## Crystals of space group C2/m: volume per atom and density

For 10 crystals of space group C2/m, the volume per atom and density were calculated with r2SCAN using VASP, and the results are collected in the table below. The mean atomic mass is not a calculated result but follows directly from the chemical formula.

```
crystal     mean atomic mass (u)  volume per atom (Å³)  density (g/cm³)
Zr5HfC6                     58.9                12.977             7.54
CeCO                        56.0                14.844             6.27
Cu3SbTe4                   102.8                23.988             7.12
SiGe3                       61.5                22.060             4.63
Ti5MoN6                     34.9                 9.618             6.03
CuAu3Sn4                   141.2                21.896            10.71
Cd6Te3Se2S                 103.9                25.552             6.75
HgSn2C3N6                   46.5                17.095             4.52
Al8Mo3                      45.8                14.894             5.11
AlGa2Sb3                    88.6                23.145             6.36
```

Taken as a whole, the table suggests that a higher density usually accompanies a higher mean atomic mass. SiGe3 and CeCO illustrate an exception: the mean atomic mass of SiGe3 (61.5 u) is higher than that of CeCO (56.0 u), but the density of SiGe3 (4.63 g/cm³) is lower than that of CeCO (6.27 g/cm³). Despite its heavier atoms, SiGe3 is less dense than CeCO, since its volume per atom of 22.060 Å³ exceeds the 14.844 Å³ of CeCO by enough to outweigh the difference in mass.